Listed below are 10 crystals that contain gallium with their maximum zone-centre phonon frequency without LO shift, density and mean nearest-neighbour distance. The values were calculated in UPET at the PET-OMat-S level. The mean atomic mass was obtained from the formula of each crystal, not from the calculations.

| crystal | structure | max. phonon at Γ, no LO shift (cm⁻¹) | density (g/cm³) | mean atomic mass (u) | mean nearest-neighbour distance (Å) |
|---|---|---|---|---|---|
| AlGa2In3Sb6 | P31m | 274.2 | 5.152 | 103.5 | 2.7463 |
| Ga3In2BSb6 | Pmm2 | 506.2 | 5.491 | 98.3 | 2.5940 |
| Ga3In2As5 | R3m | 248.6 | 5.164 | 81.3 | 2.5368 |
| Al2GaNi2Pt | Cmmm | 343.9 | 9.159 | 72.7 | 2.5214 |
| GaIn2SbP2 | Imm2 | 328.7 | 4.878 | 80.5 | 2.5036 |
| Al2GaAsP2 | Cm | 429.5 | 3.314 | 43.4 | 2.4008 |
| Y2GaN3 | I4/mmm | 694.1 | 5.919 | 48.3 | 2.1956 |
| GaInN2 | P-4m2 | 589.0 | 6.388 | 53.1 | 2.0396 |
| Al2GaIn2N5 | C2 | 684.4 | 5.493 | 42.3 | 1.9664 |
| Li12Ga4SO11 | Amm2 | 675.0 | 3.035 | 20.4 | 1.9270 |

Where the maximum zone-centre phonon frequency without LO shift was higher, the mean nearest-neighbour distance was usually smaller. Ga3In2BSb6 and GaIn2SbP2 went against this. With a maximum zone-centre phonon frequency without LO shift of 506.2 cm⁻¹, Ga3In2BSb6 exceeded GaIn2SbP2, at 328.7 cm⁻¹, yet the mean nearest-neighbour distance of Ga3In2BSb6 was 2.5940 Å and thus larger than the 2.5036 Å of GaIn2SbP2. Of the crystals in the table, Y2GaN3 had the highest maximum zone-centre phonon frequency without LO shift, at 694.1 cm⁻¹, and Ga3In2As5 the lowest, at 248.6 cm⁻¹.